Volume per atom and band gap of crystals that contain lithium

The workflow computed volume per atom and band gap for 10 crystals that contain lithium. It used MS-B86bl as the method and VASP as the program. The results are collected in the following table. The mean atomic mass is not a calculated result. It follows directly from the chemical formula.

```
crystal             volume per atom (Å³)  mean atomic mass (u)  band gap (eV)
LiAlTe2 (I-42d)                     31.1                 72.28          2.830
LiSbSe2 (I4_1/amd)                  23.3                 71.66          0.000
Li2InSbSe4 (I-4m2)                  22.7                 70.79          0.000
LiInSe2 (I4_1/amd)                  22.6                 69.93          0.737
LiNbSe3 (R3c)                       22.8                 67.35          0.855
LiAlSe2 (I-42d)                     24.0                 47.97          3.604
LiNbS3 (R3c)                        20.0                 39.21          1.088
LiNbO3 (R3c)                        10.9                 29.57          3.909
LiAlS2 (I-42d)                      20.4                 24.51          4.146
LiAlO2 (I-42d)                      10.4                 16.48          5.481
```

The volume per atom and the mean atomic mass mostly rise together. Where the volume per atom is larger, the mean atomic mass is usually higher too. The tendency does not hold for every pair. For LiAlSe2, the volume per atom is larger than for Li2InSbSe4 (24.0 Å³ and 22.7 Å³), but the mean atomic mass is lower (47.97 u and 70.79 u). The volume per atom ranges from 10.4 Å³ for LiAlO2 to 31.1 Å³ for LiAlTe2.